Here we compare 10 films with (110) faces. For each one the table gives the band gap and electron affinity. The values come from PBE calculations in VASP.

| crystal | crystal structure | film | band gap (eV) | electron affinity (eV) |
|---|---|---|---|---|
| Y2Sc3N5(110) | I4/mmm | 4.7 Å | 0.50 | 2.52 |
| Pb2SeS(110) | P4/mmm | 12.0 Å | 1.14 | 3.33 |
| ScAlN2(110) | P4/mmm | 6.5 Å | 1.16 | 2.45 |
| Cs2PtBr4Cl2(110) | – | 8 Å, Cl at the surface | 1.76 | 4.63 |
| SiC(110) | zinc blende | 10.9 Å, H-capped | 1.82 | 3.26 |
| TiO2(110) | I4_1/amd | 4.0 Å | 1.82 | 4.20 |
| LiH(110) | rock salt | 14.2 Å | 3.01 | 1.37 |
| SrCO3(110) | Pnma | 5.6 Å | 3.53 | 2.30 |
| KCl(110) | – | 8 Å, K at the surface | 4.12 | 1.40 |
| Cs3K2Cl5(110) | P4/mmm | 5.7 Å | 4.22 | 1.24 |

The table shows a trend. The electron affinity is usually smaller in crystals whose band gap is larger. An exception is Cs2PtBr4Cl2(110) against Y2Sc3N5(110): Cs2PtBr4Cl2(110) has the larger band gap of the two (1.76 eV against 0.50 eV), yet its electron affinity of 4.63 eV is larger than that of Y2Sc3N5(110) (2.52 eV). Cs2PtBr4Cl2(110) has the largest electron affinity in the table, at 4.63 eV. Cs3K2Cl5(110) has the smallest, at 1.24 eV.